# Results for crystals with the zinc-blende structure: density and lattice parameter a

The table lists the density and lattice parameter a of 9 crystals with the zinc-blende structure, which we calculate with MS2 in GPAW 26.7.0.

<table>
<tr><th>crystal</th><th>density (g/cm³)</th><th>a (Å)</th></tr>
<tr><td>SiC</td><td>3.20</td><td>4.36</td></tr>
<tr><td>TiC</td><td>3.79</td><td>4.72</td></tr>
<tr><td>BeSe</td><td>4.29</td><td>5.15</td></tr>
<tr><td>BeTe</td><td>5.10</td><td>5.62</td></tr>
<tr><td>AgBr</td><td>5.13</td><td>6.24</td></tr>
<tr><td>InSb</td><td>5.73</td><td>6.50</td></tr>
<tr><td>ZnTe</td><td>5.75</td><td>6.06</td></tr>
<tr><td>CdTe</td><td>5.83</td><td>6.49</td></tr>
<tr><td>HgTe</td><td>7.93</td><td>6.50</td></tr>
</table>

In most cases, a larger lattice parameter a goes with a higher density. InSb and CdTe go against this tendency. The lattice parameter a of InSb is larger (6.50 Å against 6.49 Å), yet its density is lower (5.73 g/cm³ against 5.83 g/cm³). The 4 crystals that contain tellurium have a mean density of 6.15 g/cm³, the others one of 4.43 g/cm³.